Calculated change in volume per atom and distance to the site's neighbours for point defects in crystals that contain cadmium

For 12 point defects in crystals that contain cadmium, change in volume per atom and distance to the site's neighbours were calculated with Stillinger-Weber using LAMMPS. The results are tabulated below.

<table>
<tr><th>crystal</th><th>crystal structure</th><th>defect</th><th>change in volume (%)</th><th>mean distance to neighbours (Å)</th></tr>
<tr><td>Zn4CdSe5</td><td>R3m</td><td>S-doped, cell of 30 atoms</td><td>-0.74</td><td>2.45</td></tr>
<tr><td>ZnCd2Hg3Te3S3</td><td>Cm</td><td>Se-doped, cell of 36 atoms</td><td>0.64</td><td>2.47</td></tr>
<tr><td>CdZnS2</td><td>P3m1</td><td>Hg-doped, cell of 32 atoms</td><td>0.10</td><td>2.50</td></tr>
<tr><td>ZnCd3S4</td><td>P-43m</td><td>Se-doped, cell of 32 atoms</td><td>0.71</td><td>2.55</td></tr>
<tr><td>Cd3TeSe2</td><td>P2_1</td><td>S-doped, cell of 24 atoms</td><td>-0.90</td><td>2.58</td></tr>
<tr><td>Cd4TeSe3</td><td>Cm</td><td>S-doped, cell of 32 atoms</td><td>-0.66</td><td>2.58</td></tr>
<tr><td>CdS</td><td>zinc blende</td><td>Se-doped, cell of 32 atoms</td><td>0.69</td><td>2.59</td></tr>
<tr><td>Cd2Hg4Te3S3</td><td>P3m1</td><td>Se-doped, cell of 36 atoms</td><td>0.66</td><td>2.65</td></tr>
<tr><td>Cd5Se2S3</td><td>R3m</td><td>Te-doped, cell of 30 atoms</td><td>1.45</td><td>2.72</td></tr>
<tr><td>Cd4Hg2SeS5</td><td>Cm</td><td>Te-doped, cell of 36 atoms</td><td>1.75</td><td>2.72</td></tr>
<tr><td>Cd4Se3S</td><td>P3m1</td><td>Te-doped, cell of 32 atoms</td><td>1.33</td><td>2.73</td></tr>
<tr><td>Cd3Hg3Se5S</td><td>P3m1</td><td>Te-doped, cell of 36 atoms</td><td>1.18</td><td>2.75</td></tr>
</table>

Where the distance to the site's neighbours is larger, the change in volume per atom is mostly larger as well. S-doped Cd3TeSe2 departs from this. Its distance to the site's neighbours is larger than that of Se-doped ZnCd2Hg3Te3S3 (2.58 Å against 2.47 Å), yet its change in volume per atom is smaller (-0.90 % against 0.64 %).